# Single layers that contain oxygen: ionisation energy and minimum direct gap

The table below lists the ionisation energy and minimum direct gap of 10 single layers that contain oxygen, all calculated with HSE06@PBE in GPAW 26.7.0. The geometries entering these calculations come from an earlier relaxation with PBEsol.

```
crystal  ionisation energy (eV)  minimum direct gap (eV)
WO2                        6.71                      2.7
CdPb5O6                    5.36                      3.3
ZnAl2O4                    6.21                      3.7
GeO                        6.34                      3.8
Mg2H2O3                    5.11                      4.2
SnSiO3                     6.33                      4.9
PbSO4                      8.20                      5.3
As2O3                      6.92                      5.5
ZrHfO4                     9.06                      6.7
HfO2                       9.11                      7.1
```

The highest ionisation energy in the table belongs to HfO2 (9.11 eV), the lowest to Mg2H2O3 (5.11 eV). If the crystals are compared in pairs, the one with the higher ionisation energy mostly has the larger minimum direct gap too. An exception is found in WO2 and Mg2H2O3, where the crystal with the higher ionisation energy, WO2 (6.71 eV against 5.11 eV), has the smaller minimum direct gap, 2.7 eV against 4.2 eV.